Summary of change in volume per atom and distance to the site's neighbours for point defects in crystals that contain zirconium

Listed below are 15 point defects in crystals that contain zirconium together with their change in volume per atom and distance to the site's neighbours. Each value comes from a calculation with PBEsol in VASP.

```
crystal	crystal structure	defect	change in volume (%)	mean distance to neighbours (Å)
Zr5Ge3	P6_3/mcm	8.33% Sn	1.29	2.993
ZrNi2	cubic Laves	25% Sc	-0.66	2.873
Zr3Hf3Al2N2	Amm2	25% Ga	-0.50	2.845
ZrCuSiAs	P4/nmm	25% Ge, +2% biaxial strain in the (001) plane	0.34	2.728
ZrHf5N6	P2/m	As-doped, cell of 24 atoms	5.62	2.477
Zr4C3N	R-3m	O-doped, cell of 32 atoms	0.10	2.375
ZrWC2	P-6m2	11.1% Hf	-0.18	2.345
ZrTiPb2O6	P4mm	Bi-doped, cell of 30 atoms	0.29	2.336
ZrTa2C3	P-3m1	N-doped, cell of 36 atoms	-0.27	2.290
Zr3HfN4	Pm-3m	C-doped, cell of 32 atoms	0.50	2.263
ZrTiCN	R3m	14.3% Sn	2.15	2.251
ZrHf7N8	P-6m2	4.17% C	0.36	2.249
Zr2AlN	P6_3/mmc	6.25% Hf	-0.37	2.207
Zr2HfTiO8	Pm	N-doped, cell of 24 atoms	0.82	2.031
ZrTiO4	Pmma	12.5% Nb	0.80	1.990
```

In this table, the change in volume per atom and the distance to the site's neighbours show no clear relation to each other. The change in volume per atom ranges from -0.66 % for ZrNi2 with 25% Sc to 5.62 % for As-doped ZrHf5N6.